Calculated density, band gap and mean nearest-neighbour distance of crystals that contain arsenic

For 9 crystals that contain arsenic we computed the density, band gap and mean nearest-neighbour distance at the PBEsol+D3(BJ) level in GPAW. The results are given in the following table. The mean atomic mass is not a calculated result. It follows directly from the formula.

```
crystal       structure  density (g/cm³)  band gap (eV)  mean atomic mass (u)  mean nearest-neighbour distance (Å)
AlBAsN            P-6m2            3.599          0.454                 31.68                               1.8757
Al2GaB3As3N3      P-62m            3.949          0.444                 35.24                               1.8785
Al3AsP2            P3m1            2.899          1.165                 36.30                               2.3657
AlAs           wurtzite            3.786          1.635                 50.95                               2.4371
AlGa2As2P          Imm2            4.453          1.330                 57.87                               2.3871
GaAlAs2          Pmc2_1            4.577          1.089                 61.64                               2.4348
GaIn2As3           P3m1            5.653          0.000                 87.35                               2.5232
Ga3Sb2As          P-4m2            5.659          0.211                 87.94                               2.5503
ZnPbAsP            P3m1            6.613          0.000                 94.62                               2.4497
```

The mean atomic mass and the density mostly move together here. A crystal with a higher mean atomic mass usually also has a higher density. The trend does not hold for Al3AsP2 and AlBAsN. The mean atomic mass is 36.30 u for Al3AsP2 and 31.68 u for AlBAsN, while the density is 2.899 g/cm³ for Al3AsP2, which is lower than the 3.599 g/cm³ of AlBAsN. Al3AsP2 has the heavier atoms but still the lower density, since they are spread over 20.80 Å³ per atom, compared with 14.62 Å³ in AlBAsN. Looking at the density, ZnPbAsP comes out on top with 6.613 g/cm³, and Al3AsP2 comes last with 2.899 g/cm³. On average, the density is 3.877 g/cm³ for the 6 crystals that contain aluminium and 5.975 g/cm³ for all others.